The table below lists the volume per atom and density of 10 crystals that contain fluorine, calculated with PBEsol in VASP. No calculation was needed for the mean atomic mass, which followed from the formula.

| crystal | structure | mean atomic mass (u) | volume per atom (Å³) | density (g/cm³) |
|---|---|---|---|---|
| TlPbF3 | cubic perovskite | 93.71 | 20.3 | 7.7 |
| Cs2TlF3 | P-6m2 | 87.87 | 25.9 | 5.6 |
| InF | zinc blende | 66.91 | 23.3 | 4.8 |
| Cs3SbF6 | I4mm | 63.45 | 24.3 | 4.3 |
| BaF2 | fluorite | 58.44 | 19.6 | 4.9 |
| GaF | zinc blende | 44.36 | 21.2 | 3.5 |
| KCdCO3F | P-6m2 | 32.93 | 13.9 | 3.9 |
| KMgF3 | R-3m | 24.08 | 12.7 | 3.2 |
| NaF | Cmcm | 20.99 | 12.6 | 2.8 |
| NaHF2 | C2/m | 15.50 | 12.0 | 2.1 |

As a rule, where the mean atomic mass was higher, the volume per atom was larger too. The trend did not hold for TlPbF3 compared with Cs3SbF6. Although TlPbF3 had the higher mean atomic mass (93.71 u versus 63.45 u), its volume per atom (20.3 Å³) was smaller than that of Cs3SbF6 (24.3 Å³).